**Point defects in crystals that contain nitrogen: change in volume per atom and distance to the site's neighbours**

This brief covers 12 point defects in crystals that contain nitrogen. The change in volume per atom and distance to the site's neighbours in the table come from my PET-OMat-S calculations in UPET 0.3.1.

| crystal | crystal structure | defect | change in volume (%) | mean distance to neighbours (Å) |
|---|---|---|---|---|
| ZrHfN2 | P4/mmm | As-doped, cell of 32 atoms | 4.510 | 2.498 |
| Al2PN | R3m | 25% Si | −2.654 | 1.786 |
| Sc3Al2N5 | I4/mmm | 10% O | 0.722 | 2.217 |
| B7P3N4 | R3m | 25% C | 1.501 | 1.681 |
| Al5GaN6 | P31m | 6.67% Cd | 3.049 | 2.198 |
| ZrN | rock salt | 12.5% C | 0.969 | 2.288 |
| GaB4N5 | R3m | 6.67% C | 0.018 | 1.541 |
| WMoN2 | P3m1 | 25% Ta | 1.012 | 2.197 |
| Sc4InN5 | R-3m | 25% Ca | 5.357 | 2.460 |
| ZrSi2N4 | Pm | 12.5% O | −0.804 | 1.634 |
| TiTa2Nb3N6 | P3m1 | 4.17% Cl | 1.839 | 2.351 |
| AlN | wurtzite | Mg-doped, −0.5% biaxial strain in the (0001) plane, cell of 36 atoms | 0.508 | 2.028 |

The change in volume per atom and the distance to the site's neighbours tend to rise together in this table. B7P3N4 with 25% C and Sc3Al2N5 with 10% O do not fit the tendency. With 1.501 % against 0.722 %, B7P3N4 with 25% C has the larger change in volume per atom, while its distance to the site's neighbours of 1.681 Å is smaller than the 2.217 Å of Sc3Al2N5 with 10% O. For change in volume per atom, the range runs from −2.654 % for Al2PN with 25% Si up to 5.357 % for Sc4InN5 with 25% Ca.